# Calculated volume per atom and band gap of crystals of space group C2/c

For 9 crystals of space group C2/c, we calculated the volume per atom and band gap with PBE, using SIESTA. The results are collected in the table below. The mean atomic mass listed alongside is simply derived from each formula.

| crystal | volume per atom (Å³) | band gap (eV) | mean atomic mass (u) |
|---|---|---|---|
| Na3Bi2 | 31.4 | 0.00 | 97.4 |
| BaS2 | 30.3 | 1.38 | 67.2 |
| Zr3HfSe8 | 24.5 | 0.70 | 90.3 |
| Zr3HfS8 | 21.0 | 0.92 | 59.1 |
| Mo2F5 | 16.3 | 0.68 | 41.0 |
| GeO2 | 15.9 | 2.97 | 34.9 |
| ScInSi2O7 | 12.1 | 3.23 | 29.8 |
| NaScSi2O6 | 11.7 | 4.99 | 22.0 |
| Zr3HfO8 | 11.5 | 4.02 | 48.3 |

The volume per atom is largest for Na3Bi2 (31.4 Å³) and smallest for Zr3HfO8 (11.5 Å³). Crystals with a larger volume per atom mostly show a smaller band gap, although not every pair need follow this. BaS2 and Mo2F5 run against this pattern. BaS2 has the larger volume per atom (30.3 Å³ vs. 16.3 Å³), and still its band gap, 1.38 eV, is larger than the 0.68 eV found for Mo2F5. Splitting the table, we find a mean volume per atom of 12.8 Å³ for the 4 crystals that contain oxygen and of 24.7 Å³ for all others. Going down the group in the series Zr3HfO8 11.5 Å³, Zr3HfS8 21.0 Å³, Zr3HfSe8 24.5 Å³, the volume per atom rises at every step.

Band gaps calculated with PBE are usually smaller than measured ones.